## Values of maximum gap near the Fermi level and maximum atomic spin moment for point defects in crystals that contain zirconium

This table covers 9 point defects in crystals that contain zirconium. For each crystal it gives maximum gap near the Fermi level and maximum atomic spin moment, as calculated with PBE in VASP 6.6.1.

```
crystal    crystal structure                                      defect  max. gap near the Fermi level (eV)  max. spin moment of an atom (μB)
Zr2HfTiO8              I-42m                   Y-doped, cell of 24 atoms                                 3.3                               0.1
Zr3TiO8                I-42m           Li interstitial, cell of 25 atoms                                 3.2                               0.4
ZrHf2TiO8               Cmm2           Li interstitial, cell of 25 atoms                                 2.8                               0.4
Li2ZrWO6                  R3                                     8.33% N                                 1.9                               0.5
SrZrO3      cubic perovskite                                     16.7% N                                 2.0                               0.5
ZrHfSi2O8              I-4m2  Si vacancy (site 1 of 2), cell of 35 atoms                                 3.7                               0.7
ZrHfTi2O8               Pmm2                   V-doped, cell of 24 atoms                                 1.5                               0.9
Ba2ZrSnO6              Fm-3m                   V-doped, cell of 40 atoms                                 1.9                               1.0
BaZrO3      cubic perovskite                  Fe-doped, cell of 40 atoms                                 0.9                               3.3
```

- In most pairs of crystals, the one with the larger maximum gap near the Fermi level has the smaller maximum atomic spin moment.
- Compare the Si vacancy in ZrHfSi2O8 with the Li interstitial in ZrHf2TiO8. The maximum gap near the Fermi level of the Si vacancy in ZrHfSi2O8 is larger: 3.7 eV against 2.8 eV. The maximum atomic spin moment of the Si vacancy in ZrHfSi2O8 is larger: 0.7 μB against 0.4 μB.
- Crystals that contain hafnium number 4. Their maximum gap near the Fermi level averages 2.8 eV. The rest average 2.0 eV.